The table below lists the minimum direct gap and effective electron mass of 13 crystals that contain selenium, all of which were calculated with LAK in VASP. Before these calculations, the crystal structures had been relaxed with r2SCAN+D3(BJ).

| crystal | structure | minimum direct gap (eV) | electron mass (mₑ) |
|---|---|---|---|
| Al4TeSeS2 | P3m1 | 2.0 | 0.701 |
| Pt2Sn2SeS7 | Cm | 1.8 | 0.525 |
| WMoSeS3 | P3m1 | 1.7 | 0.582 |
| Sn3Se4S2 | P3m1 | 1.6 | 0.400 |
| ZrHfSnSe6 | P3m1 | 1.5 | 0.495 |
| Mo2TeSe2S | P2_1/m | 1.4 | 0.674 |
| GeSeS | P3m1 | 1.3 | 0.343 |
| GaInSe2 | R3m | 1.3 | 0.150 |
| ScSbTe2Se | R3m | 1.2 | 0.356 |
| ZrSn3Se8 | P-3m1 | 0.7 | 0.461 |
| InSbTe2Se | R3m | 0.6 | 0.232 |
| BiSbTe2Se | R3m | 0.5 | 0.119 |
| Sb2Te2Se | P-1 | 0.3 | 0.130 |

A general tendency emerges from the data, in that a larger effective electron mass is usually found in crystals with a larger minimum direct gap. Not all crystals follow the trend, as GeSeS and ZrSn3Se8 show. The minimum direct gap is larger for GeSeS (1.3 eV versus 0.7 eV), but the effective electron mass of GeSeS, 0.343 mₑ, is smaller than that of ZrSn3Se8, 0.461 mₑ. For the 4 crystals that contain antimony, the mean effective electron mass is 0.209 mₑ, and for all other crystals in the table it is 0.481 mₑ.